### Point defects in crystals that contain tellurium: defect formation energy and density of states near the Fermi level

The table lists defect formation energy and density of states near the Fermi level for 9 point defects in crystals that contain tellurium, calculated with rev-vdW-DF2 in VASP.

```
crystal     crystal structure                               defect  defect formation energy (eV)  DOS within 0.4 eV of the Fermi level (states/eV per atom)
PtWTeS3                  P3m1   Pt-on-W antisite, cell of 24 atoms                           2.2                                                       0.63
NbWTe2Se2                P3m1   Se-on-W antisite, cell of 24 atoms                           3.5                                                       0.63
TaWTe4                  P-6m2     W interstitial, cell of 25 atoms                           2.5                                                       0.54
PtTe                     R-3m     O interstitial, cell of 29 atoms                          -0.5                                                       0.45
GaGe2SbTe5               P3m1  Ge-on-Sb antisite, cell of 36 atoms                           0.1                                                       0.35
TaMoTe2Se2               P3m1     H interstitial, cell of 25 atoms                          -0.8                                                       0.32
TiMoTe2S2                P3m1         Ti vacancy, cell of 23 atoms                           3.4                                                       0.26
NbWTe4                  P-6m2     O interstitial, cell of 25 atoms                          -0.8                                                       0.23
Hf2TeSeS2                  Pm     F interstitial, cell of 25 atoms                          -2.5                                                       0.17
```

The Se-on-W antisite in NbWTe2Se2 tops the table in defect formation energy with 3.5 eV, while the F interstitial in Hf2TeSeS2 comes last with -2.5 eV. There is a tendency for the defect formation energy to be higher in crystals whose density of states near the Fermi level is higher.

The O interstitial in PtTe and the Ti vacancy in TiMoTe2S2 go against this. The density of states near the Fermi level is 0.45 states/eV per atom for the O interstitial in PtTe and 0.26 states/eV per atom for the Ti vacancy in TiMoTe2S2, while the defect formation energy is -0.5 eV for the O interstitial in PtTe and 3.4 eV for the Ti vacancy in TiMoTe2S2, so the O interstitial in PtTe has the lower defect formation energy despite its higher density of states near the Fermi level. A mean defect formation energy of 1.9 eV holds for the 4 crystals that contain tungsten, compared with -0.1 eV for the others.

Defects are neutral throughout, and each energy is for atoms exchanged with the pure elements.